Calculations with PBE+D3 in GPAW 26.7.0 gave the density, mean nearest-neighbour distance and band gap of 10 crystals of two elements shown in the table.

```json
[
  {"crystal": "CdTe", "structure": "P6_422", "density (g/cm³)": 6.518, "mean nearest-neighbour distance (Å)": 2.846, "band gap (eV)": 0.15},
  {"crystal": "K2Te", "structure": "antifluorite", "density (g/cm³)": 2.523, "mean nearest-neighbour distance (Å)": 3.530, "band gap (eV)": 2.22},
  {"crystal": "Li2O", "structure": "antifluorite", "density (g/cm³)": 2.041, "mean nearest-neighbour distance (Å)": 1.991, "band gap (eV)": 5.00},
  {"crystal": "CeP", "structure": "rock salt", "density (g/cm³)": 5.973, "mean nearest-neighbour distance (Å)": 2.876, "band gap (eV)": 0.00},
  {"crystal": "Bi2Te3", "structure": "R-3m", "density (g/cm³)": 7.744, "mean nearest-neighbour distance (Å)": 3.114, "band gap (eV)": 0.22},
  {"crystal": "GaAs", "structure": "R-3m", "density (g/cm³)": 5.047, "mean nearest-neighbour distance (Å)": 2.472, "band gap (eV)": 0.22},
  {"crystal": "Sb2Te3", "structure": "R-3m", "density (g/cm³)": 6.446, "mean nearest-neighbour distance (Å)": 3.046, "band gap (eV)": 0.00},
  {"crystal": "LuHg", "structure": "CsCl type", "density (g/cm³)": 13.152, "mean nearest-neighbour distance (Å)": 3.135, "band gap (eV)": 0.00},
  {"crystal": "MgI2", "structure": "R-3m", "density (g/cm³)": 4.416, "mean nearest-neighbour distance (Å)": 2.932, "band gap (eV)": 3.33},
  {"crystal": "AuSn", "structure": "R-3m", "density (g/cm³)": 11.661, "mean nearest-neighbour distance (Å)": 2.848, "band gap (eV)": 0.00}
]
```

Density: maximum 13.152 g/cm³ for LuHg, minimum 2.041 g/cm³ for Li2O. The data show a general tendency for density to fall as band gap rises. Bi2Te3 and CeP do not follow this tendency. The band gap of Bi2Te3 is larger (0.22 eV vs. 0.00 eV), yet its density is higher than that of CeP (7.744 g/cm³ vs. 5.973 g/cm³).